Here we have 10 crystals that contain yttrium, and for each one the effective hole mass, band gap and density were calculated with PBE, using VASP 6.6.1.

| crystal | structure | hole mass (mₑ) | band gap (eV) | density (g/cm³) |
|---|---|---|---|---|
| Y2ScAlN4 | Pmm2 | 0.359 | 0.78 | 4.37 |
| Y2InN3 | I4/mmm | 0.362 | 0.81 | 6.49 |
| YSc4Al4InN10 | P-1 | 0.419 | 1.00 | 4.83 |
| YScAl2N4 | Cm | 0.519 | 1.07 | 4.54 |
| YGaIn2N4 | Cm | 1.516 | 0.40 | 5.94 |
| Y3Al2InN6 | P3m1 | 0.481 | 1.19 | 4.67 |
| YAlInN3 | Imm2 | 0.425 | 1.20 | 6.18 |
| La2YGaO6 | R-3 | 1.305 | 4.29 | 6.36 |
| YGa2InN4 | Cm | 0.590 | 0.58 | 6.74 |
| YTaNbAlO8 | P2 | 1.892 | 3.37 | 6.09 |

Sorting by effective hole mass leaves the band gaps scattered, so for this set there is no clear link between them. The 6 crystals that contain indium have a mean band gap of 0.86 eV, while the others average 2.38 eV. If you run down the column, La2YGaO6 has the largest band gap at 4.29 eV, and YGaIn2N4 has the smallest at 0.40 eV.